We ran PBE calculations in VASP for 8 crystals of three elements, and the table gives their density, net spin moment per atom and degree of spin polarisation near the Fermi level.

```
crystal             density (g/cm³)  net moment per atom (μB)  degree of spin polarisation (%)
GdYAs2 (R-3m)                   6.5                      1.74                            22.55
GdScSb4 (Amm2)                  7.3                      1.15                            20.07
Mn4PdPt (R-3m)                  8.5                      2.83                            60.21
CoRuSi2 (P2_1)                  7.3                      0.23                            16.98
HfCr3N4 (Pm-3m)                 8.2                      1.06                            23.14
GdMn2Ge2 (I4/mmm)               8.0                      2.21                            31.46
CoCuSe2 (P3m1)                  5.8                      0.34                            13.42
Fe2Cu3Pt2 (I4/mmm)             12.5                      0.87                            39.92
```

The density and the degree of spin polarisation near the Fermi level tend to rise together: a higher density usually comes with a higher degree of spin polarisation near the Fermi level. An exception appears with CoRuSi2 (density 7.3 g/cm³, degree of spin polarisation near the Fermi level 16.98 %) and GdYAs2 (density 6.5 g/cm³, degree of spin polarisation near the Fermi level 22.55 %): the crystal with the higher density, CoRuSi2, has the lower degree of spin polarisation near the Fermi level. The highest degree of spin polarisation near the Fermi level in the table belongs to Mn4PdPt, at 60.21 %. At the other end is CoCuSe2, with 13.42 %.